## Values of Young's modulus and transverse speed of sound for crystals of space group Cmme

Calculations with MACE-MPA-0 in MACE yield the Young's modulus and transverse speed of sound of the 16 crystals of space group Cmme in the table. Unlike the other columns, the mean atomic mass is fixed by the formula alone.

```
crystal    Young's modulus (GPa)  transverse speed of sound (km/s)  mean atomic mass (u)
CuAgO                       11.7                              0.78                    62
NaAuO                       15.2                              0.89                    79
InCu3O2                     21.3                              1.12                    56
PtRhPb4                     55.9                              1.24                   188
Cd3AsP                      42.6                              1.66                    89
Zn3AsP                      45.0                              1.79                    60
LiCuO                       40.9                              1.99                    29
TaNbW4                     308.2                              2.63                   168
NbMo                       189.3                              2.72                    94
NbReW                      343.5                              2.86                   154
TaVCo6                     240.0                              2.98                    73
Al2CuRu                    160.5                              2.99                    55
WMo                        359.8                              3.05                   140
Mg3AsP                      69.6                              3.24                    36
ZrHfTi2N4                  334.7                              4.03                    53
RuMoSi4                    272.8                              4.04                    52
```

The transverse speed of sound of RuMoSi4, 4.04 km/s, is the highest in the table, and that of CuAgO, 0.78 km/s, is the lowest. The Young's modulus and the transverse speed of sound tend to increase together across the table.

The tendency does not hold for TaNbW4 and Mg3AsP: the Young's modulus of TaNbW4 is higher (308.2 GPa against 69.6 GPa), but its transverse speed of sound, 2.63 km/s, is lower than that of Mg3AsP, 3.24 km/s. PtRhPb4 and LiCuO form another exception. Although the Young's modulus of PtRhPb4 is higher (55.9 GPa against 40.9 GPa), its transverse speed of sound is lower (1.24 km/s against 1.99 km/s). For the 4 crystals that contain oxygen, the transverse speed of sound averages 1.20 km/s. The remaining crystals average 2.77 km/s.